In this table, 9 crystals of space group P3m1 that contain fluorine appear with their lattice parameter c and density. None of the numbers were measured. All were calculated with PBEsol in GPAW.

```
crystal   c (Å)  density (g/cm³)
RbKGeF6   4.762              3.8
CsKSnF6   4.854              4.3
CsRbZrF6  4.887              4.3
CsRbSnF6  4.911              4.6
CsKHfF6   4.857              4.8
CsRbHfF6  4.899              5.1
CsTlSnF6  5.180              5.6
CsHfTlF6  4.887              6.4
Hg2AsF    6.354              9.0
```

Across the table, a larger lattice parameter c is mostly found in crystals whose density is higher. One exception is CsHfTlF6: its density is higher than that of CsRbSnF6 (6.4 g/cm³ against 4.6 g/cm³), yet its lattice parameter c is smaller, at 4.887 Å against 4.911 Å. Of all entries, Hg2AsF has the highest density (9.0 g/cm³) and RbKGeF6 the lowest (3.8 g/cm³). A mean density of 4.4 g/cm³ is found for the 4 crystals that contain rubidium, and one of 6.0 g/cm³ for all others.